Calculations with PBEsol in VASP 6.6.1 have now been completed for 17 crystals that contain cadmium, and the table presents the resulting Poisson's ratio and linear thermal expansion coefficient at 300 K.

| crystal | Poisson's ratio | linear thermal expansion at 300 K (×10⁻⁶/K) |
|---|---|---|
| CdHg3S4 (Cm) | 0.378 | 2 |
| Cd4SeS3 (Cm) | 0.372 | 3 |
| MgCd2Se3 (P3m1) | 0.364 | 3 |
| Cd4Te3Se (Cm) | 0.357 | 4 |
| Cd4Te3S (Cm) | 0.357 | 4 |
| HgCdSe2 (R3m) | 0.373 | 4 |
| Cd3Te2S (I-4m2) | 0.359 | 4 |
| Cd2TeSe (P-4m2) | 0.358 | 5 |
| CdGeAs2 (I-42d) | 0.296 | 5 |
| Zn2CdS3 (P3m1) | 0.334 | 5 |
| Zn3CdTe4 (P-43m) | 0.313 | 7 |
| In2CdTe4 (I-4) | 0.268 | 10 |
| ZrCdAg2 (Heusler) | 0.360 | 13 |
| Ca2Mg3CdSb4 (Cm) | 0.246 | 14 |
| CdPb2SeS2 (P-3m1) | 0.329 | 19 |
| Cd3TeSe2 (P-3m1) | 0.316 | 22 |
| LiCd (Fd-3m) | 0.310 | 26 |

On the whole, Poisson's ratio and linear thermal expansion coefficient at 300 K move in opposite directions across the table, although individual crystals depart from this. The comparison of ZrCdAg2 with CdGeAs2 runs against this tendency. Although the Poisson's ratio of ZrCdAg2 is higher, at 0.360 compared with 0.296, its linear thermal expansion coefficient at 300 K of 13 ×10⁻⁶/K is larger than the 5 ×10⁻⁶/K of CdGeAs2. An almost identical Poisson's ratio, 0.313 for Zn3CdTe4 and 0.316 for Cd3TeSe2, does not lead to a similar linear thermal expansion coefficient at 300 K. The values are 7 ×10⁻⁶/K and 22 ×10⁻⁶/K. The Poisson's ratio ranges from 0.246 for Ca2Mg3CdSb4 to 0.378 for CdHg3S4.